Crystals that contain bromine: band gap, heat capacity at 300 K, transverse speed of sound and entropy at 298 K

Calculations with PBEsol in VASP were carried out for 18 crystals that contain bromine, and the resulting band gap, heat capacity at 300 K, transverse speed of sound and entropy at 298 K are tabulated below.

| crystal | band gap (eV) | isobaric heat capacity at 300 K (J/(K·mol of atoms)) | transverse speed of sound (km/s) | entropy at 298 K (J/(K·mol of atoms)) |
|---|---|---|---|---|
| K4BrCl3 (Pm-3m) | 4.8 | 25.8 | 2.0 | 43.5 |
| BaBrF (P4/nmm) | 4.7 | 24.7 | 1.9 | 39.5 |
| CaBr2 (Pnnm) | 4.5 | 24.7 | 1.7 | 45.2 |
| CsBr (CsCl type) | 4.4 | 27.2 | 1.4 | 57.1 |
| KBr (rock salt) | 4.3 | 25.9 | 1.7 | 48.1 |
| Li3BrO (Pm-3m) | 4.3 | 21.2 | 3.5 | 22.1 |
| Na4Br3Cl (Pm-3m) | 4.3 | 25.8 | 2.1 | 41.6 |
| RbKBr2 (P4/mmm) | 4.2 | 26.1 | 1.5 | 51.6 |
| CsRbBr2 (P4/mmm) | 4.1 | 26.2 | 1.3 | 57.0 |
| NaBr (rock salt) | 4.1 | 25.8 | 1.9 | 43.2 |
| CsKBr2 (P4/mmm) | 4.1 | 26.7 | 1.4 | 56.0 |
| KNa3Br4 (Pm-3m) | 3.9 | 26.2 | 1.8 | 46.1 |
| Na2IBr (P4/mmm) | 3.8 | 26.3 | 1.7 | 47.1 |
| BaSr3Br2N2 (Pm) | 1.5 | 24.1 | 2.3 | 37.6 |
| Ba3SrBr2N2 (Pm) | 1.0 | 24.4 | 2.0 | 41.7 |
| CuBr (wurtzite) | 0.5 | 24.4 | 1.5 | 44.0 |
| Cu4Br3Cl (P-43m) | 0.5 | 24.2 | 1.5 | 43.3 |
| Ag4Br3Cl (Pm-3m) | 0.4 | 26.3 | 1.2 | 51.2 |

Among the crystals listed, the entropy at 298 K is highest for CsBr at 57.1 J/(K·mol of atoms) and lowest for Li3BrO at 22.1 J/(K·mol of atoms). Where the entropy at 298 K is higher, the transverse speed of sound is usually lower. This does not hold for KNa3Br4 and Cu4Br3Cl. The entropy at 298 K of KNa3Br4 is higher, 46.1 J/(K·mol of atoms) against 43.3 J/(K·mol of atoms), while its transverse speed of sound is higher, 1.8 km/s against 1.5 km/s.